# Calculated distance to the site's neighbours and change in volume per atom for point defects in crystals that contain silicon

Each row gives one of 12 point defects in crystals that contain silicon, with the distance to the site's neighbours and change in volume per atom calculated with SevenNet-l3i5+D3(BJ) in SevenNet.

```
crystal     crystal structure                      defect  mean distance to neighbours (Å)  change in volume (%)
SiC2N4                  Pn-3m  Ge-doped, cell of 56 atoms                           1.6569                 −9.03
Si3Ge3N8                   Pm  Al-doped, cell of 28 atoms                           1.8324                  0.42
BaSi6N8                  Imm2   C-doped, cell of 30 atoms                           1.7461                  0.60
Ge2SiN4                 I-42d  Ga-doped, cell of 28 atoms                           1.9207                  0.91
Zr3Si3N8                   R3                     12.5% S                           2.4059                  0.94
CdCu2SiSe4                I-4  Bi-doped, cell of 32 atoms                           2.8117                  1.58
ZnCdSiGeO6                 R3  Ga-doped, cell of 40 atoms                           1.9933                  2.01
Si2N2O                 Cmc2_1   S-doped, cell of 30 atoms                           2.1485                  2.31
Si2GeSnO8                Cmmm  In-doped, cell of 48 atoms                           2.0891                  2.48
SiSn3O8                  Cmmm   F-doped, cell of 24 atoms                           2.1751                  3.39
Si2GeN4                P2_1/m                      25% Sb                           2.0443                  6.27
SiSe2                    Ibam                      25% Cl                           2.6425                  7.96
```

A larger change in volume per atom mostly goes with a larger distance to the site's neighbours. Si2GeN4 with 25% Sb runs against this: its change in volume per atom is larger than that of Bi-doped CdCu2SiSe4 (6.27 % against 1.58 %), yet its distance to the site's neighbours is smaller (2.0443 Å against 2.8117 Å). Crystals that contain nitrogen, 7 in number, average 1.9650 Å in distance to the site's neighbours. The remaining ones average 2.3423 Å.